For 20 crystals of three elements, the table gives the elastic constant C11, elastic constant C33, shear modulus and volume per atom as obtained from PET-MAD-S 1.6 calculations carried out with UPET.

| crystal | structure | C11 (GPa) | C33 (GPa) | shear modulus (GPa) | volume per atom (Å³) |
|---|---|---|---|---|---|
| Ba2HfSe4 | I4/mmm | 99.7 | 94 | 25 | 31.134 |
| Al3GaSb4 | P-4m2 | 92.2 | 74 | 27 | 29.396 |
| La2Br3Cl3 | P-6 | 46.1 | 68 | 17 | 29.012 |
| SiGeSn2 | R3m | 76.0 | 106 | 23 | 28.179 |
| Hg2AsI | R-3m | 52.4 | 68 | 6 | 27.730 |
| Li4AgI5 | I4/mmm | 45.8 | 43 | 15 | 27.343 |
| AgSn2As2 | R-3m | 89.3 | 67 | 11 | 23.816 |
| In4P3N | R3m | 124.0 | 151 | 33 | 22.969 |
| CdZnS2 | P-4m2 | 103.2 | 89 | 23 | 22.296 |
| CuSbS2 | P3m1 | 106.9 | 124 | 24 | 20.519 |
| In2CuAu | P-3m1 | 82.9 | 136 | 12 | 20.489 |
| NaCuSi | P6_3/mmc | 108.7 | 39 | 17 | 20.468 |
| ScAgS2 | P-42_1m | 113.9 | 114 | 36 | 19.373 |
| CdCu3S4 | P3m1 | 101.7 | 131 | 18 | 18.982 |
| Ba3NiO4 | I4/mmm | 197.4 | 115 | 33 | 17.285 |
| NbPtRu2 | P4/mmm | 391.5 | 370 | 147 | 14.767 |
| Ta3WC2 | P3m1 | 447.3 | 474 | 126 | 13.438 |
| Ga5AsN4 | I-4m2 | 246.7 | 215 | 67 | 13.183 |
| GaCuO2 | R-3m | 252.2 | 505 | 68 | 10.905 |
| Ni2NF | P-4m2 | 225.4 | 370 | 47 | 10.175 |

The elastic constant C11 and the shear modulus go roughly hand in hand: a higher elastic constant C11 usually comes with a higher shear modulus. The trend does not hold for NaCuSi and Al3GaSb4. With 108.7 GPa, NaCuSi has the higher elastic constant C11 (against 92.2 GPa for Al3GaSb4), but its shear modulus is lower: 17 GPa against 27 GPa. One more exception involves AgSn2As2 and La2Br3Cl3. If we compare the two, the elastic constant C11 of AgSn2As2 is higher, 89.3 GPa against 46.1 GPa. Its shear modulus, however, is lower: 11 GPa for AgSn2As2 and 17 GPa for La2Br3Cl3.